### Crystals of space group P-3m1 that contain sulfur: calculated volume per atom and density

This table gives the volume per atom and density of 13 crystals of space group P-3m1 that contain sulfur, as obtained from r2SCAN+rVV10 calculations carried out in VASP 6.6.1. The mean atomic mass in the table is not a result of the calculations. It follows directly from the chemical formula.

| crystal | volume per atom (Å³) | density (g/cm³) | mean atomic mass (u) |
|---|---|---|---|
| Bi4SeS | 30.0 | 8.728 | 158 |
| GeBi4Te6S | 32.3 | 7.316 | 142 |
| WSeS | 19.3 | 8.440 | 98 |
| HfSeS | 23.7 | 6.762 | 97 |
| Sc4GeTe6S | 27.9 | 5.199 | 88 |
| ZrPtSe2S2 | 22.5 | 6.258 | 85 |
| ZrHfSe2S2 | 24.0 | 5.673 | 82 |
| MoSeS | 19.4 | 5.920 | 69 |
| ZrSeS | 24.3 | 4.614 | 67 |
| TiPtS4 | 19.3 | 5.316 | 62 |
| CdZnS2 | 21.8 | 4.611 | 60 |
| TiTaS4 | 19.3 | 5.116 | 60 |
| Al2Ge2S5 | 18.8 | 3.531 | 40 |

At the two ends of the range in volume per atom are GeBi4Te6S, with 32.3 Å³, and Al2Ge2S5, with 18.8 Å³. In most cases, a higher mean atomic mass goes together with a larger volume per atom. A comparison of WSeS with ZrSeS runs against this tendency: WSeS has a higher mean atomic mass (98 u against 67 u), and yet its volume per atom, 19.3 Å³, is smaller than the 24.3 Å³ of ZrSeS. Averaged over the 3 crystals that contain germanium, the volume per atom is 26.3 Å³. For the others, the mean is 22.4 Å³.